**Table of effective hole mass and effective electron mass for crystals of space group R-3**

VASP 6.6.1 calculations at the PBEsol level provide the effective hole mass and effective electron mass listed here for 10 crystals of space group R-3.

| crystal | hole mass (mₑ) | electron mass (mₑ) |
|---|---|---|
| LuScB2S6 | 0.564 | 0.92 |
| LiNbS3 | 0.768 | 0.81 |
| TiHgB2O6 | 0.956 | 1.02 |
| La4Hf3O12 | 1.091 | 1.47 |
| IClO | 1.153 | 0.68 |
| LiLa2FeO6 | 1.191 | 1.09 |
| SnPb3O6 | 1.555 | 1.78 |
| LaSn2BiO6 | 1.831 | 0.99 |
| VAgO3 | 1.914 | 2.34 |
| WTeO6 | 4.517 | 0.66 |

With 4.517 mₑ, WTeO6 has the largest effective hole mass listed, while LuScB2S6 has the smallest at 0.564 mₑ. For this set of crystals, effective hole mass and effective electron mass vary without any clear connection.